Calculated mean nearest-neighbour distance and surface energy of films with (0001) faces

Using UPET, the mean nearest-neighbour distance and surface energy of 10 films with (0001) faces were calculated with PET-OMat-S. The results are tabulated below.

```
crystal         crystal structure    film  mean nearest-neighbour distance (Å)  surface energy (J/m²)
Gd(0001)                      hcp   8.5 Å                                 3.50                   0.56
ScAu3(0001)              P6_3/mmc   9.6 Å                                 2.87                   0.98
Li5In4(0001)                P-3m1   8.8 Å                                 2.87                   0.48
Pt2Bi3Sb(0001)                R-3   7.9 Å                                 2.86                   0.36
LiAg2(0001)                 P-3m1  13.7 Å                                 2.75                   0.53
Mg2PtSn(0001)            P6_3/mmc  12.6 Å                                 2.74                   0.84
Ti(0001)                   P6/mmm  14.9 Å                                 2.67                   1.76
Ni(0001)                      hcp   6.1 Å                                 2.46                   1.97
CoNi2(0001)                 P-3m1  18.0 Å                                 2.46                   1.89
VAlO3(0001)                   R-3   4.5 Å                                 1.87                   1.38
```

In general, the surface energy is lower where the mean nearest-neighbour distance is larger. An exception is seen for Gd(0001) and Pt2Bi3Sb(0001): Gd(0001) has the larger mean nearest-neighbour distance of the two (3.50 Å against 2.86 Å), yet its surface energy is higher (0.56 J/m² against 0.36 J/m²). Another exception is found for ScAu3(0001) and LiAg2(0001). Although ScAu3(0001) has the larger mean nearest-neighbour distance (2.87 Å against 2.75 Å), its surface energy of 0.98 J/m² is higher than that of LiAg2(0001) (0.53 J/m²). Ni(0001) shows the highest surface energy of the table and Pt2Bi3Sb(0001) the lowest.